## Computed maximum atomic spin moment, work function and density of states near the Fermi level of films that contain manganese

This table collects calculated maximum atomic spin moment, work function and density of states near the Fermi level for 13 films that contain manganese. The calculations used LDA and were carried out in SIESTA. Before the present calculations, each structure was relaxed with PBEsol.

| crystal | crystal structure | film | max. spin moment of an atom (μB) | work function (eV) | DOS within 0.2 eV of the Fermi level (states/eV per atom) |
|---|---|---|---|---|---|
| CaMnZn2(100) | P4/nmm | 8.1 Å | 0.00 | 1.88 | 0.8 |
| NbMn(010) | Cmmm | 6.7 Å | 1.50 | 4.22 | 1.3 |
| Mn3Sn(0001) | P6_3/mmc | 6.4 Å | 2.11 | 4.55 | 1.6 |
| MnAlGe(100) | P4/nmm | 5.8 Å | 2.26 | 4.62 | 0.8 |
| YMnAl(100) | P4/nmm | 6.3 Å | 2.31 | 3.24 | 0.8 |
| Mn2Co2SiGe(11-20) | P-6m2 | 7.9 Å | 2.52 | 4.85 | 1.0 |
| TiMnGa2(110) | Pmmm | 8.8 Å | 2.75 | 4.45 | 0.9 |
| MnFe2Ni3(001) | P2/m | 6.1 Å | 2.82 | 4.95 | 1.3 |
| Mn2Sb(100) | P4/nmm | 7.7 Å | 3.57 | 4.29 | 0.9 |
| MnPdTe2(10-10) | P-3m1 | 7.1 Å | 3.67 | 4.90 | 0.6 |
| MnZn2Au(110) | P4/mmm | 3.9 Å | 3.67 | 4.57 | 0.6 |
| MnFe3NiPt(110) | P4mm | 5.4 Å | 3.72 | 4.71 | 1.3 |
| MnAu4(110) | I4/m | 13.6 Å | 3.93 | 4.97 | 0.4 |

At 3.93 μB, the maximum atomic spin moment of MnAu4(110) is the largest in the set. The maximum atomic spin moment of CaMnZn2(100), 0.00 μB, is the smallest. There is a positive tendency: where the maximum atomic spin moment is larger, the work function is usually larger. The tendency does not hold for Mn2Sb(100) and MnAlGe(100). Although Mn2Sb(100) has a larger maximum atomic spin moment (3.57 μB against 2.26 μB), its work function is smaller (4.29 eV against 4.62 eV).